# On the elastic constant C44, elastic constant C13 and maximum zone-centre phonon frequency without LO shift of crystals of space group P4/mmm

Using SevenNet with SevenNet-0, we computed elastic constant C44, elastic constant C13 and maximum zone-centre phonon frequency without LO shift for 8 crystals of space group P4/mmm. The values follow. Mean atomic masses come directly from the formulas, not from the calculations.

```
crystal   C44 (GPa)  C13 (GPa)  mean atomic mass (u)  max. phonon at Γ, no LO shift (cm⁻¹)
Sc2InBN4       70.7       83.3                    34                                1098.4
Mn2FeCo9       95.5      110.5                    58                                 224.8
NbVZn6         38.3       98.5                    67                                 231.8
NbCo2Ru        75.9      194.1                    78                                 198.8
TiPbTeO2        4.7       19.9                    83                                 314.0
TaNbCo2        15.4      155.8                    98                                 175.3
NbW3           47.9      254.6                   161                                 176.5
Ta5RuW4        45.8      227.6                   174                                 150.9
```

Values of maximum zone-centre phonon frequency without LO shift run from 150.9 cm⁻¹ (Ta5RuW4) up to 1098.4 cm⁻¹ (Sc2InBN4). A higher maximum zone-centre phonon frequency without LO shift mostly goes with a lower elastic constant C13.

An exception: Sc2InBN4 has the higher maximum zone-centre phonon frequency without LO shift (1098.4 cm⁻¹ against 314.0 cm⁻¹ for TiPbTeO2) but a higher elastic constant C13 (83.3 GPa against 19.9 GPa). TaNbCo2 and NbW3 have nearly the same maximum zone-centre phonon frequency without LO shift (175.3 cm⁻¹, 176.5 cm⁻¹) but clearly different elastic constants C13 (155.8 GPa, 254.6 GPa).